### The maximum zone-centre phonon frequency without LO shift, minimum direct gap and density of crystals of space group R3m

The table lists the calculated maximum zone-centre phonon frequency without LO shift, minimum direct gap and density of 9 crystals of space group R3m, obtained at the LDA level with CP2K 2026.2.

| crystal | max. phonon at Γ, no LO shift (cm⁻¹) | minimum direct gap (eV) | density (g/cm³) |
|---|---|---|---|
| Si6GeSn | 485.9 | 0.30 | 3.516 |
| B4AsP3 | 816.9 | 2.75 | 3.718 |
| SiGe3 | 402.1 | 0.54 | 4.818 |
| ZnSiN2 | 1015.9 | 1.16 | 4.934 |
| Sc2Te2Se | 267.3 | 0.97 | 5.339 |
| ScInN2 | 604.9 | 1.46 | 5.372 |
| AsPTe2Se | 301.8 | 0.42 | 5.996 |
| GeSnTeSe | 173.2 | 0.27 | 6.360 |
| GeBi2Te2Se2 | 187.8 | 0.21 | 7.594 |

At one end of the range was GeBi2Te2Se2, with a density of 7.594 g/cm³. At the other was Si6GeSn, with 3.516 g/cm³. Where the maximum zone-centre phonon frequency without LO shift was higher, the density was usually lower. A counterexample came from ZnSiN2 and Si6GeSn: with 1015.9 cm⁻¹ the maximum zone-centre phonon frequency without LO shift of ZnSiN2 was higher than the 485.9 cm⁻¹ of Si6GeSn, but its density of 4.934 g/cm³ was higher than 3.516 g/cm³.

The volumes from LDA are usually a little smaller than measured, so the densities here were likely slightly too high. The calculations left open whether all of these crystals could be made. A few existed only as predictions on paper.